## Survey of band gap and net spin moment per atom across crystals that contain iron

The band gap and net spin moment per atom tabulated here were calculated for 7 crystals that contain iron. The calculations used LDA+U and were run in VASP. Prior to these calculations, all structures had been relaxed using PBE. Unlike the other columns, the mean atomic mass is taken from the formula rather than from the calculations.

```
crystal             mean atomic mass (u)  band gap (eV)  net moment per atom (μB)
Fe3PO7 (R3m)                        28.2          1.640                     1.364
FeO (rock salt)                     35.9          0.000                     2.000
LiFePO4 (R-3)                       22.5          0.000                     0.000
MnFeS2O8 (Amm2)                     25.2          3.505                     0.750
La2TiFeO6 (P4/mmm)                  47.8          0.000                     0.409
FeO (P4_2/mmc)                      35.9          0.000                     1.994
BiFeO3 (R3c)                        62.6          2.212                     0.000
```

In this table the band gap and the net spin moment per atom vary without any obvious connection to one another. Some of the crystals considered exist only on paper, and calculations of this type give no indication of whether all of them can be made.